Table of band gap, density and volume per atom for crystals that contain iodine

The unnamed code was used to calculate band gap, density and volume per atom at the HSE06 level for 6 crystals that contain iodine, and the table reports the values obtained. Mean atomic masses are obtained from the formulas, not from the calculations.

```
crystal	structure	mean atomic mass (u)	band gap (eV)	density (g/cm³)	volume per atom (Å³)
Ca2AsI	R-3m	70.5	2.2	3.76	31.1
KI	zinc blende	83.0	4.9	2.21	62.4
CsI	zinc blende	129.9	4.6	2.58	83.5
CsI	rock salt	129.9	4.9	3.66	59.0
CuI	wurtzite	95.2	2.6	5.54	28.5
Cs2SnI6	Fm-3m	127.3	1.0	4.58	46.1
```

Crystals with a larger volume per atom mostly have a lower density. CsI (zinc blende) and KI deviate from this tendency. CsI (zinc blende) has the larger volume per atom of the two (83.5 Å³ against 62.4 Å³), yet its density is higher than that of KI (2.58 g/cm³ against 2.21 g/cm³). Density is mean atomic mass divided by volume per atom. For CsI (zinc blende) the mean atomic mass is 129.9 u, for KI it is 83.0 u. The heavier atoms make CsI (zinc blende) the denser of the two, even with its larger volume per atom. The largest volume per atom in the table belongs to CsI (zinc blende) (83.5 Å³), the smallest to CuI (28.5 Å³).